Data on lattice thermal conductivity at 300 K, minimum optical phonon frequency and minimum direct gap for crystals of three elements

Using the unnamed code with r2SCAN, we calculated the lattice thermal conductivity at 300 K, minimum optical phonon frequency and minimum direct gap of 8 crystals of three elements, and the results are collected in the table. Unlike the other columns, the mean atomic mass comes directly from the formula, not from calculation.

\begin{tabular}{lrrrr}
\hline
crystal & lattice thermal conductivity at 300 K (W/(m K)) & min. optical phonon at Γ (cm⁻¹) & mean atomic mass (u) & minimum direct gap (eV) \\
\hline
YTaO4 (C2/c) & 5.5 & 114 & 56 & 4.8 \\
ZrHf3O8 (P2/m) & 17.4 & 80 & 63 & 4.3 \\
NbInO4 (C2/m) & 6.7 & 79 & 45 & 4.3 \\
ScVO4 (I4\_1/a) & 5.5 & 185 & 27 & 2.8 \\
HfSn3O8 (C2/m) & 27.4 & 97 & 55 & 2.7 \\
Al5GaP6 (P3m1) & 55.2 & 61 & 33 & 2.6 \\
Al5As4P (Imm2) & 51.9 & 82 & 47 & 1.8 \\
Ga3In2P5 (I-4m2) & 46.3 & 60 & 59 & 1.5 \\
\hline
\end{tabular}

- Values of minimum direct gap range from 1.5 eV for Ga3In2P5 up to 4.8 eV for YTaO4.
- In general, a larger minimum direct gap goes with a lower lattice thermal conductivity at 300 K in this table.
- For Al5GaP6 (minimum direct gap 2.6 eV, lattice thermal conductivity at 300 K 55.2 W/(m K)) and Ga3In2P5 (minimum direct gap 1.5 eV, lattice thermal conductivity at 300 K 46.3 W/(m K)), the tendency fails: the larger minimum direct gap belongs to Al5GaP6, yet its lattice thermal conductivity at 300 K is higher.
- Averaged over the 5 crystals that contain oxygen, the minimum direct gap is 3.8 eV. For the rest, it is 2.0 eV.